### Computed density, volume per atom and formation energy of crystals of space group P3m1

The table below lists the density, volume per atom and formation energy of 16 crystals of space group P3m1, calculated with r2SCAN in VASP 6.6.1.

| crystal | density (g/cm³) | volume per atom (Å³) | formation energy (eV/atom) |
|---|---|---|---|
| In4SbAs2P | 5.38 | 29.42 | -0.31 |
| Ge3Sn2Pb3 | 6.82 | 32.78 | 0.23 |
| MgHg2S3 | 5.79 | 24.92 | -0.67 |
| PtSnPb4C4 | 10.07 | 19.63 | 1.07 |
| ZrSi5Ge6 | 4.11 | 22.47 | 0.11 |
| GaInSbN | 6.13 | 21.70 | 0.03 |
| Ni2Cu3Ag4Sn3 | 9.49 | 15.97 | 0.15 |
| Zn5CdO6 | 5.90 | 12.57 | -1.55 |
| Hg4TeSe3 | 7.77 | 31.17 | -0.21 |
| NiAg2Sn | 9.31 | 17.54 | 0.20 |
| NbWC | 12.08 | 13.23 | -0.36 |
| Y2ScAl3N6 | 3.97 | 13.51 | -1.51 |
| Ga2AsP | 4.74 | 21.47 | -0.48 |
| Hg2TeSe | 7.73 | 32.65 | -0.20 |
| Al2InSbAs2 | 4.57 | 26.68 | -0.38 |
| KNa5Sb2 | 2.64 | 31.29 | -0.56 |

The volume per atom ranges from 12.57 Å³ for Zn5CdO6 to 32.78 Å³ for Ge3Sn2Pb3. The volume per atom and the density vary here without any evident relation to each other. Recall that density is mean atomic mass over volume per atom. If the mass is given in u and the volume in Å³, a factor of 1.6605 converts the result to g/cm³. Hg4TeSe3 (volume per atom 31.17 Å³, density 7.77 g/cm³) and KNa5Sb2 (volume per atom 31.29 Å³, density 2.64 g/cm³) show that two crystals with nearly equal volume per atom can differ clearly in density. Averaged over the 3 crystals that contain mercury, the volume per atom comes to 29.58 Å³. The other crystals average 21.40 Å³.